Maximum atomic spin moment and density of states near the Fermi level in point defects in crystals that contain iron

This table covers 6 point defects in crystals that contain iron. Its columns give the maximum atomic spin moment and density of states near the Fermi level. The numbers come from OFR2 calculations run in VASP. The structures used here were not relaxed with the same method. They were relaxed beforehand with r2SCAN.

```
crystal,crystal structure,defect,max. spin moment of an atom (μB),DOS within 0.4 eV of the Fermi level (states/eV per atom)
FeGe2,I4/mcm,"Sb-doped, cell of 24 atoms",1.6,0.474
Fe5SiB2,I4/mcm,"Al-doped, cell of 32 atoms",2.3,0.727
Fe6Si,R-3m,"Ru-doped, cell of 28 atoms",2.4,0.763
Fe,bcc,6.25% Pd,2.6,0.908
FeCo2Si,Heusler,"Ir-doped, cell of 32 atoms",2.9,0.880
FeNi3,Cu3Au type,"Nb-doped, cell of 32 atoms",3.0,0.774
```

The density of states near the Fermi level and the maximum atomic spin moment tend to move together. Where the density of states near the Fermi level is higher, the maximum atomic spin moment is usually larger too. A few crystals may not follow this. Not every crystal follows this trend. Compare Fe with 6.25% Pd with Nb-doped FeNi3. Fe with 6.25% Pd has the higher density of states near the Fermi level of the two, 0.908 states/eV per atom against 0.774 states/eV per atom. Yet its maximum atomic spin moment is smaller, 2.6 μB against 3.0 μB. The maximum atomic spin moment is largest for Nb-doped FeNi3. Its value is 3.0 μB. The maximum atomic spin moment is smallest for Sb-doped FeGe2. Its value is 1.6 μB.